The table lists 7 point defects in crystals that contain lead. For each one it gives the maximum shift of a host atom, defect formation energy, outward shift of the neighbours and maximum gap near the Fermi level. All values were calculated with PBEsol in VASP.

| crystal | crystal structure | defect | max. shift of a host atom (Å) | defect formation energy (eV) | mean outward shift of neighbours (Å) | max. gap near the Fermi level (eV) |
|---|---|---|---|---|---|---|
| Ti2SnPb3O9 | Pm | Pb vacancy (site 2 of 3), cell of 29 atoms | 0.58 | 4.038 | 0.2 | 1.40 |
| ZrTi2Pb3O9 | Cmm2 | Zr-on-Ti antisite, cell of 30 atoms | 0.16 | -0.542 | 0.1 | 2.21 |
| BaPbO3 | Imma | Pb vacancy, cell of 29 atoms | 0.26 | 8.120 | 0.1 | 0.48 |
| Sn3PbO8 | Cmmm | Sn vacancy (site 1 of 2), cell of 23 atoms | 0.12 | 12.291 | 0.1 | 0.36 |
| BaSn2PbO6 | Amm2 | Pb-on-Sn antisite, cell of 30 atoms | 0.30 | 2.853 | 0.1 | 1.00 |
| SiPbO3 | cubic perovskite | Si-on-Pb antisite, cell of 40 atoms | 0.05 | 1.462 | 0.0 | 1.59 |
| SiPb6O8 | P6_3mc | Si-on-Pb antisite (site 1 of 2), cell of 30 atoms | 0.40 | -0.923 | -0.2 | 1.35 |

Crystals with a larger maximum gap near the Fermi level mostly have a lower defect formation energy. The rule is not strict, though. The tendency does not hold for the Si-on-Pb antisite in SiPbO3 and the Si-on-Pb antisite in SiPb6O8. With 1.59 eV against 1.35 eV, the Si-on-Pb antisite in SiPbO3 has the larger maximum gap near the Fermi level, but with 1.462 eV against -0.923 eV, its defect formation energy is higher. At the top for maximum gap near the Fermi level stands the Zr-on-Ti antisite in ZrTi2Pb3O9, with 2.21 eV. At the bottom stands the Sn vacancy in Sn3PbO8, with 0.36 eV.

The defects are neutral. Their energies are for atoms exchanged with the pure elements.